## Table of crystals that contain sodium with effective electron mass and minimum direct gap

The numbers below are calculated, not measured: effective electron mass and minimum direct gap for 9 crystals that contain sodium, obtained with LDA in CP2K. Before these calculations, the structures had been relaxed with a different method, r2SCAN.

```json
[
  {"crystal": "NaScF4", "structure": "P-6", "electron mass (mₑ)": 7.98, "minimum direct gap (eV)": 6.0},
  {"crystal": "Cs2NaLaCl6", "structure": "P4/mmm", "electron mass (mₑ)": 1.52, "minimum direct gap (eV)": 3.5},
  {"crystal": "Na2La2Ti3O10", "structure": "I4/mmm", "electron mass (mₑ)": 0.55, "minimum direct gap (eV)": 2.2},
  {"crystal": "K3NaSe2O8", "structure": "P-3m1", "electron mass (mₑ)": 0.54, "minimum direct gap (eV)": 3.8},
  {"crystal": "CsNaCl2", "structure": "Cmcm", "electron mass (mₑ)": 0.39, "minimum direct gap (eV)": 4.4},
  {"crystal": "K2Na2H4SeS3", "structure": "Cm", "electron mass (mₑ)": 0.31, "minimum direct gap (eV)": 2.5},
  {"crystal": "Na2La2Sn3O10", "structure": "I4/mmm", "electron mass (mₑ)": 0.27, "minimum direct gap (eV)": 1.4},
  {"crystal": "Na2Zn2O3", "structure": "P4_32_12", "electron mass (mₑ)": 0.24, "minimum direct gap (eV)": 1.2},
  {"crystal": "Na3AlP2", "structure": "Ibam", "electron mass (mₑ)": 0.20, "minimum direct gap (eV)": 1.4}
]
```

There is a general tendency for the effective electron mass to be larger when the minimum direct gap is larger, but it is a tendency, not a strict rule. Compare CsNaCl2 with Cs2NaLaCl6. Although CsNaCl2 has the larger minimum direct gap, 4.4 eV against 3.5 eV, its effective electron mass of 0.39 mₑ is smaller than that of Cs2NaLaCl6, 1.52 mₑ.